## Table of density of states near the Fermi level, distance to the site's neighbours and change in volume per atom for point defects in crystals that contain titanium

Calculations with PBEsol in VASP 6.6.1 yield the density of states near the Fermi level, distance to the site's neighbours and change in volume per atom of 9 point defects in crystals that contain titanium, which the table collects.

| crystal | crystal structure | defect | DOS within 0.4 eV of the Fermi level (states/eV per atom) | mean distance to neighbours (Å) | change in volume (%) |
|---|---|---|---|---|---|
| Hf2Ti3C2N3 | Cm | 16.7% Si | 0.32 | 2.3904 | 3.76 |
| TiZn3 | Cu3Au type | 25% Zr | 0.69 | 2.7954 | 3.14 |
| TiVCN | R3m | 14.3% Sn | 0.43 | 2.1703 | 2.62 |
| TiCo2 | cubic Laves | Zr-doped, cell of 24 atoms | 1.38 | 2.8006 | 1.55 |
| Ti | hcp | 2.78% Hf | 1.20 | 2.9114 | 0.81 |
| Ti3Au | Pm-3n | 25% Ag | 1.12 | 2.8310 | 0.36 |
| ZrTi2N3 | P-3m1 | Hf-doped, cell of 24 atoms | 0.37 | 2.2083 | -0.30 |
| TiAl6Mo | C2/m | Zn-doped, cell of 24 atoms | 0.31 | 2.7659 | -0.37 |
| Ti6P5C | P2/m | 20% O | 0.58 | 2.2505 | -6.79 |

As a tendency, the density of states near the Fermi level is higher in those crystals whose distance to the site's neighbours is larger. Compare Zn-doped TiAl6Mo and TiVCN with 14.3% Sn: the first has the larger distance to the site's neighbours, 2.7659 Å against 2.1703 Å, but its density of states near the Fermi level is lower, 0.31 states/eV per atom against 0.43 states/eV per atom. With 2.9114 Å, Ti with 2.78% Hf has the largest distance to the site's neighbours of all, while the distance to the site's neighbours of TiVCN with 14.3% Sn, 2.1703 Å, is the smallest in the table.